## Calculated band gap, layer spacing, interlayer binding energy and mean nearest-neighbour distance of sheets that contain cadmium

This table holds 6 sheets that contain cadmium. The band gap, layer spacing, interlayer binding energy and mean nearest-neighbour distance shown for each were calculated with PBE+D3(BJ) in VASP.

```
crystal	form	band gap (eV)	layer spacing (Å)	binding energy of the two layers (J/m²)	mean nearest-neighbour distance (Å)
Sc2CdSe4	parallel, Se over Sc	1.33	12.778	0.32	2.555
Cd2AsBr	parallel, Cd over Br	0.00	7.145	0.27	2.647
CdI2	parallel, I over a deeper I	2.34	6.862	0.21	3.003
Cd2PCl	parallel, Cd over Cd	0.00	6.753	0.25	2.547
CdCl2	parallel, Cl over Cl	3.80	6.548	0.12	2.657
CdF2	turned 180°, F over Cd	3.24	3.870	0.30	2.283
```

The mean nearest-neighbour distance ranges from 2.283 Å for CdF2 up to 3.003 Å for CdI2. As a rule, where the mean nearest-neighbour distance is larger, the interlayer binding energy is lower.

Not every pair fits. The interlayer binding energy of Sc2CdSe4 is higher than that of Cd2PCl (0.32 J/m² against 0.25 J/m²), although the mean nearest-neighbour distance of Sc2CdSe4 is larger (2.555 Å against 2.547 Å). I find Cd2AsBr and CdCl2 nearly matched in mean nearest-neighbour distance (2.647 Å, 2.657 Å), while their interlayer binding energy values (0.27 J/m², 0.12 J/m²) are clearly different.